Gap between filled and empty levels and maximum shift of a host atom of point defects in crystals that contain oxygen

The following table covers 8 point defects in crystals that contain oxygen. Their gap between filled and empty levels and maximum shift of a host atom are not measured values but results of PBEsol calculations that I carried out with VASP.

```json
[
  {"crystal": "Si3GeO8", "crystal structure": "Cmmm", "defect": "O interstitial, cell of 25 atoms", "gap between filled and empty levels (eV)": 3.8, "max. shift of a host atom (Å)": 0.7},
  {"crystal": "CaTi2PbO6", "crystal structure": "P4mm", "defect": "Pb-on-Ti antisite (site 1 of 2), cell of 40 atoms", "gap between filled and empty levels (eV)": 1.9, "max. shift of a host atom (Å)": 0.2},
  {"crystal": "ZrHfSe2O2", "crystal structure": "Pmm2", "defect": "Zr-on-Hf antisite, cell of 24 atoms", "gap between filled and empty levels (eV)": 0.7, "max. shift of a host atom (Å)": 0.0},
  {"crystal": "ScGaO3", "crystal structure": "R32", "defect": "Sc vacancy, cell of 39 atoms", "gap between filled and empty levels (eV)": 0.2, "max. shift of a host atom (Å)": 0.4},
  {"crystal": "YScTa2O8", "crystal structure": "P2", "defect": "Y interstitial, cell of 25 atoms", "gap between filled and empty levels (eV)": 0.2, "max. shift of a host atom (Å)": 0.6},
  {"crystal": "LiMgVO4", "crystal structure": "Cmcm", "defect": "Mg-on-V antisite, cell of 28 atoms", "gap between filled and empty levels (eV)": 0.0, "max. shift of a host atom (Å)": 0.3},
  {"crystal": "GaCuO2", "crystal structure": "P6_3/mmc", "defect": "Li interstitial, cell of 33 atoms", "gap between filled and empty levels (eV)": 0.0, "max. shift of a host atom (Å)": 0.3},
  {"crystal": "AlInO3", "crystal structure": "P6_3/mmc", "defect": "Al vacancy, cell of 29 atoms", "gap between filled and empty levels (eV)": 0.0, "max. shift of a host atom (Å)": 0.2}
]
```

In this table, the gap between filled and empty levels and the maximum shift of a host atom show no clear relation to each other.